Calculations with PBEsol in GPAW 26.7.0 gave the change in volume per atom and distance to the site's neighbours of 8 point defects in crystals that contain gallium. The table shows the results.

```
crystal      crystal structure                      defect  change in volume (%)  mean distance to neighbours (Å)
Ga3Pt2                   P-3m1                    5.56% Sn                 1.403                             2.91
Ga5Pd                   I4/mcm  In-doped, cell of 24 atoms                 4.910                             2.83
GaInS3                     R32  Sn-doped, cell of 30 atoms                 0.891                             2.63
Li2GaRh                  F-43m  Pd-doped, cell of 32 atoms                 0.663                             2.61
Ga2HgS4                    I-4  In-doped, cell of 35 atoms                 1.364                             2.54
AlGa3In2As6                 Pm  Ge-doped, cell of 24 atoms                 1.189                             2.50
Ga3Fe                 P4_2/mnm                    4.17% Ge                -0.164                             2.38
AlGa5As6                  P3m1  Fe-doped, cell of 36 atoms                -0.516                             2.38
```

There is a trend between the distance to the site's neighbours and the change in volume per atom. Crystals with a larger distance to the site's neighbours mostly show a larger change in volume per atom. An exception is Sn-doped GaInS3. Its distance to the site's neighbours of 2.63 Å is larger than the 2.54 Å of In-doped Ga2HgS4. Its change in volume per atom of 0.891 % is smaller than the 1.364 % of In-doped Ga2HgS4.